Results for crystals that contain copper: density of states near the Fermi level and basal-plane phonon-limited resistivity at 300 K

We calculated the density of states near the Fermi level and basal-plane phonon-limited resistivity at 300 K of 11 crystals that contain copper with r2SCAN, using the unnamed plane-wave code. The values are collected below.

| crystal | structure | DOS within 0.2 eV of the Fermi level (states/eV per atom) | basal-plane phonon-limited resistivity at 300 K (μΩ cm) |
|---|---|---|---|
| AlCu3 | P4/mmm | 0.290 | 4 |
| In3NiCu | P3m1 | 0.201 | 6 |
| Al3CuRu2 | P4/mmm | 0.315 | 6 |
| Al3NiCu2 | P4/mmm | 0.207 | 7 |
| Al3NiCuPt | P4mm | 0.284 | 11 |
| SrCuPdGe2 | I-4m2 | 0.449 | 28 |
| Ti2CuAg | P4/mmm | 1.286 | 28 |
| Ti2CuW | P4/mmm | 0.946 | 31 |
| LaCu5 | P6/mmm | 0.643 | 34 |
| Ga4CuIr | I422 | 0.417 | 35 |
| Zr3Al3NiCu2 | P-62m | 0.466 | 123 |

The density of states near the Fermi level is highest for Ti2CuAg and lowest for In3NiCu, with values of 1.286 states/eV per atom and 0.201 states/eV per atom. There is a general tendency for the basal-plane phonon-limited resistivity at 300 K to be higher in crystals where the density of states near the Fermi level is higher.

The tendency does not hold for Ti2CuAg and Ga4CuIr. With a density of states near the Fermi level of 1.286 states/eV per atom against 0.417 states/eV per atom, Ti2CuAg still has a basal-plane phonon-limited resistivity at 300 K of 28 μΩ cm, which is lower than the 35 μΩ cm of Ga4CuIr. The same happens for AlCu3 compared with Al3NiCu2. With 0.290 states/eV per atom against 0.207 states/eV per atom, AlCu3 has the higher density of states near the Fermi level of the two, while its basal-plane phonon-limited resistivity at 300 K (4 μΩ cm) is lower than that of Al3NiCu2 (7 μΩ cm). Among the 5 crystals that contain aluminium, the density of states near the Fermi level averages 0.312 states/eV per atom. The other crystals average 0.657 states/eV per atom.